Band gap and ionisation energy for a set of sheets that contain tellurium

Below are 9 sheets that contain tellurium with their band gap and ionisation energy. I computed every value in VASP at the r2SCAN level.

```
crystal,band gap (eV),ionisation energy (eV)
Ga8Te2Se5S,2.22,5.899
Al4GaInTe3Se3,2.16,5.777
In4Te2SeS,1.73,5.907
Pb3Bi5SbTe12,1.26,5.559
Bi5SbTe9,1.08,5.462
Ge2Bi2Te5,1.04,5.202
Bi2Sb4Te3Se6,0.95,5.654
Zr2Hf2Te3Se4S,0.30,5.272
Hf4Te7S,0.21,4.922
```

On the whole, a larger band gap goes with a higher ionisation energy in this table. Bi5SbTe9 has a larger band gap than Bi2Sb4Te3Se6 (1.08 eV against 0.95 eV), yet its ionisation energy is lower (5.462 eV against 5.654 eV). The ionisation energy is highest for In4Te2SeS, at 5.907 eV, and lowest for Hf4Te7S, at 4.922 eV. For the 5 crystals that contain selenium, the ionisation energy averages 5.702 eV, against 5.286 eV for the remaining ones.